# Results for crystals with the rock-salt structure: lattice parameters a

The table covers 7 crystals with the rock-salt structure. Their lattice parameters a were obtained from calculations with PBE in VASP. Mean atomic masses are taken from the chemical formula, not calculated.

| crystal | mean atomic mass (u) | a (Å) |
|---|---|---|
| WSn | 151.28 | 5.54 |
| PtGe | 133.86 | 5.21 |
| LaTe | 133.25 | 6.49 |
| NbI | 109.90 | 5.76 |
| GaMo | 82.84 | 5.13 |
| BTe | 69.20 | 5.09 |
| CO | 14.00 | 3.96 |

A higher mean atomic mass mostly goes with a larger lattice parameter a. WSn and LaTe do not follow this: WSn has the higher mean atomic mass (151.28 u against 133.25 u), but its lattice parameter a is smaller (5.54 Å against 6.49 Å). A further exception: PtGe has the higher mean atomic mass (133.86 u against 109.90 u for NbI), yet its lattice parameter a is smaller (5.21 Å against 5.76 Å).